For 11 crystals of space group P6/mmm that contain germanium, the mean nearest-neighbour distance and density were calculated with PBEsol using VASP. The results are given below.

```
crystal       mean nearest-neighbour distance (Å)  density (g/cm³)
CoGe                                         2.40             8.18
TiCo6Ge6                                     2.42             8.58
HfCo6Ge6                                     2.42             9.74
ZrCo6Ge6                                     2.43             8.81
NiGe                                         2.43             7.91
NbFe6Ge6                                     2.47             8.63
HfMn6Ge6                                     2.50             8.92
LaIr3SiGe                                    2.58            13.29
La2Zn3Pd4Ge3                                 2.71             8.60
YGe2                                         2.73             6.20
CaGe2                                        2.76             4.53
```

LaIr3SiGe shows the highest density, 13.29 g/cm³, while CaGe2 shows the lowest density, 4.53 g/cm³. No consistent relation between the mean nearest-neighbour distance and the density is apparent here. Moving down the group in the series TiCo6Ge6 8.58 g/cm³, ZrCo6Ge6 8.81 g/cm³, HfCo6Ge6 9.74 g/cm³, the density grows at each step.